Calculated data: maximum atomic spin moment and substitution energy of 7 cadmium-doped crystals that contain oxygen. Method: PBE. Program: Quantum ESPRESSO 7.5.

```
crystal,crystal structure,defect,max. spin moment of an atom (μB),substitution energy (eV)
Mn3O4,I4_1/amd,"Cd-doped, cell of 28 atoms",3.77,0.7
Li2NbCo3O8,R-3m,"Cd-doped, cell of 28 atoms",0.25,1.4
LaFe2BiO6,R3,"Cd-doped, cell of 30 atoms",3.57,1.8
NaLi7O4,P-43m,"Cd-doped, cell of 48 atoms",0.09,3.1
AlGaO3,R3c,"Cd-doped, cell of 40 atoms",0.10,4.2
LaSc2AlO6,R3,"Cd-doped, cell of 40 atoms",0.14,5.7
AlGa3O6,R3,"Cd-doped, cell of 40 atoms",0.10,7.2
```

The substitution energy mostly runs against the maximum atomic spin moment. A larger maximum atomic spin moment tends to mean a lower substitution energy. Cd-doped LaSc2AlO6 goes against this: its maximum atomic spin moment is larger than that of Cd-doped NaLi7O4 (0.14 μB against 0.09 μB), yet its substitution energy is higher (5.7 eV against 3.1 eV). Mean substitution energy: 5.7 eV for the 3 crystals that contain aluminium, 1.8 eV for the rest. Cd-doped AlGa3O6 has the highest substitution energy in the table, 7.2 eV. Cd-doped Mn3O4 has the lowest substitution energy, 0.7 eV.

All defects are neutral. Energies refer to exchange of atoms with the pure elements.